The table lists 16 crystals with the rock-salt structure together with their Grüneisen parameter, linear thermal expansion coefficient at 300 K and mean nearest-neighbour distance. All values were calculated with PBE in Quantum ESPRESSO 7.5.

```
crystal,Grüneisen parameter at 300 K,linear thermal expansion at 300 K (×10⁻⁶/K),mean nearest-neighbour distance (Å)
KI,1.648,44.5,3.58
NaBr,1.760,44.3,3.02
NaCl,1.720,41.7,2.85
KCl,1.597,39.5,3.18
InTe,2.252,24.8,3.14
PbSe,2.436,23.6,3.11
MgTe,1.995,21.5,2.99
InP,2.319,19.7,2.77
NiH,2.441,18.6,1.86
BaO,2.126,18.2,2.79
ZnO,2.316,16.4,2.16
CdO,1.998,14.0,2.39
MgO,1.584,11.5,2.13
LaS,1.675,10.7,2.94
ScN,1.826,8.4,2.26
HfC,1.624,5.7,2.33
```

The mean nearest-neighbour distance and the linear thermal expansion coefficient at 300 K tend to move together. A crystal with a larger mean nearest-neighbour distance usually has a larger linear thermal expansion coefficient at 300 K as well. LaS and NiH go against this tendency. LaS has the larger mean nearest-neighbour distance of the two (2.94 Å and 1.86 Å), but its linear thermal expansion coefficient at 300 K of 10.7 ×10⁻⁶/K is smaller than that of NiH, which is 18.6 ×10⁻⁶/K.